Using VASP with PBE+D3(BJ), we obtained the gap between filled and empty levels and outward shift of the neighbours of 20 tellurium vacancies, listed below.

```
crystal      crystal structure                                                                   defect  gap between filled and empty levels (eV)  mean outward shift of neighbours (Å)
ScBi2SbTe6                 R3m                               Te vacancy (site 2 of 6), cell of 29 atoms                                       0.2                                −0.153
Sb2TeSe2                   R3m     Te vacancy, +2% biaxial strain in the (0001) plane, cell of 34 atoms                                       0.2                                −0.147
BiSb3Te5S                   Cm                               Te vacancy (site 1 of 5), cell of 29 atoms                                       0.1                                −0.236
Bi4Te3                    R-3m                               Te vacancy (3-fold site), cell of 27 atoms                                       0.1                                −0.203
BiSbTe2Se                   Pm                     Te vacancy (next to 3 Bi and 3 Sb), cell of 29 atoms                                       0.2                                −0.176
Sb6Te8Se                    Cm                               Te vacancy (site 5 of 8), cell of 29 atoms                                       0.1                                −0.173
BiTeCl                  P6_3mc   Te vacancy, +1.6% biaxial strain in the (0001) plane, cell of 23 atoms                                       0.7                                −0.230
Te                      P3_221     Te vacancy, +1% biaxial strain in the (0001) plane, cell of 26 atoms                                       0.0                                −0.413
WMoTe2S2                 P-6m2  Te vacancy, −0.75% biaxial strain in the (0001) plane, cell of 23 atoms                                       0.0                                −0.090
InSbTe2Se                  R3m                              Te vacancy (next to 3 In), cell of 34 atoms                                       0.0                                 0.282
BiSbTe3                 P2_1/m                     Te vacancy (next to 3 Bi and 3 Sb), cell of 29 atoms                                       0.2                                −0.125
InSb3Te3Se3                 P1                     Te vacancy (next to 2 In and 1 Sb), cell of 29 atoms                                       0.1                                −0.321
BiSb3Te6                   R3m                               Te vacancy (site 1 of 6), cell of 29 atoms                                       0.1                                −0.148
Bi5SbTe9                    Cm                               Te vacancy (site 2 of 6), cell of 29 atoms                                       0.3                                −0.149
Sb2Te3                    R-3m                               Te vacancy (6-fold site), cell of 34 atoms                                       0.0                                −0.137
BiSb3Te3Se3                R3m                               Te vacancy (site 3 of 3), cell of 29 atoms                                       0.2                                −0.155
BiSbTeSe2                  R3m                                             Te vacancy, cell of 34 atoms                                       0.4                                −0.136
Rb2Te             antifluorite                                             Te vacancy, cell of 23 atoms                                       0.6                                 0.024
Bi3SbTe6                   R3m                               Te vacancy (site 2 of 6), cell of 29 atoms                                       0.4                                −0.159
Sb2Te2Se                    Cm                               Te vacancy (site 1 of 4), cell of 29 atoms                                       0.2                                −0.178
```

In this table, the gap between filled and empty levels and the outward shift of the neighbours show no clear relation.